A table of crystals that contain zinc with their effective hole mass, mean nearest-neighbour distance, elastic constant C13 and transverse speed of sound

The values in the table were not taken from experiment but calculated with PBEsol in VASP 6.6.1: they gave the effective hole mass, mean nearest-neighbour distance, elastic constant C13 and transverse speed of sound of 14 crystals that contain zinc.

```
crystal	structure	hole mass (mₑ)	mean nearest-neighbour distance (Å)	C13 (GPa)	transverse speed of sound (km/s)
ZnGa2SiAs4	I-42m	0.129	2.4002	52.6	2.947
Zn2AlAuTe4	I-42m	0.167	2.6424	44.2	1.875
ZnCu2SiSe4	I-42m	0.183	2.3512	61.4	2.367
ZnCdHgS3	P3m1	0.185	2.4260	47.4	1.871
Zn2HgSeS2	P3m1	0.185	2.3885	45.6	1.983
MgZnCd3Te5	R3m	0.193	2.7489	28.0	1.644
Zn2TeSe	I-42d	0.220	2.4966	46.5	2.163
ZnIn2Se4	P-42m	0.253	2.5044	30.8	1.931
Mg2Zn3SeS4	R3m	0.416	2.3621	43.3	2.627
MgZnCd4S6	P3m1	0.438	2.4538	45.9	2.076
Zn3BeS4	P3m1	0.486	2.2356	47.7	3.126
ZnAgPS4	I-4	0.720	2.1580	37.2	2.189
Mg4ZnCdO6	P-3m1	1.230	2.1315	88.9	4.167
ZnCdSiGeO6	R3	1.802	1.8609	87.0	3.093
```

At one end of the range stood Mg4ZnCdO6, with a transverse speed of sound of 4.167 km/s, the highest transverse speed of sound in the table. At the other end stood MgZnCd3Te5, with 1.644 km/s. When the crystals were compared by mean nearest-neighbour distance and by transverse speed of sound, a larger mean nearest-neighbour distance was mostly matched by a lower transverse speed of sound. This did not hold for ZnGa2SiAs4 and ZnAgPS4. Although the mean nearest-neighbour distance was larger for ZnGa2SiAs4 (2.4002 Å) than for ZnAgPS4 (2.1580 Å), the transverse speed of sound of ZnGa2SiAs4 (2.947 km/s) was higher than that of ZnAgPS4 (2.189 km/s).